Computed transverse speed of sound and Young's modulus for crystals that contain tin

Table 1 lists the transverse speed of sound and Young's modulus of 15 crystals that contain tin. I calculated all values with rigid-ion Morse in LAMMPS 22 Jul 2025.

| crystal | structure | transverse speed of sound (km/s) | Young's modulus (GPa) |
|---|---|---|---|
| Zn4SiSnO8 | I-4 | 2.5 | 91.0 |
| ZrSi2SnO8 | Cm | 2.6 | 41.7 |
| MgZn3Sn2O8 | R-3m | 2.9 | 135.2 |
| Si3Sn2O10 | Imm2 | 2.9 | 45.1 |
| SnSiO4 | P-3m1 | 3.2 | 73.2 |
| Mg3ZnSn2O8 | Pm | 3.2 | 149.9 |
| SrZnSn2O6 | P4/mmm | 3.8 | 218.5 |
| SnO2 | Pbca | 3.8 | 244.5 |
| BaSrTiSnO6 | P4/nmm | 3.8 | 226.3 |
| MnSnO3 | R3c | 3.8 | 229.4 |
| SrCaSn2O6 | P4/mmm | 4.0 | 231.9 |
| Sr3Zr2SnO9 | Cmmm | 4.2 | 245.7 |
| ZrSn3O8 | R-3 | 4.3 | 338.6 |
| SnSiO4 | Pnc2 | 4.4 | 265.9 |
| GeSnO4 | Pmmm | 4.4 | 331.4 |

Splitting the table, the 5 crystals that contain silicon average 3.1 km/s in transverse speed of sound, while the others average 3.8 km/s. I observe a general tendency for the Young's modulus to be higher in crystals whose transverse speed of sound is higher, with some exceptions. The trend breaks down for Si3Sn2O10 relative to Zn4SiSnO8. Its transverse speed of sound is higher, at 2.9 km/s against 2.5 km/s, but its Young's modulus is lower, at 45.1 GPa against 91.0 GPa. The comparison of SnSiO4 (P-3m1) with MgZn3Sn2O8 runs against the tendency too: the transverse speed of sound is higher for SnSiO4 (P-3m1) (3.2 km/s) than for MgZn3Sn2O8 (2.9 km/s), but the Young's modulus of SnSiO4 (P-3m1) (73.2 GPa) is lower than the 135.2 GPa I calculate for MgZn3Sn2O8.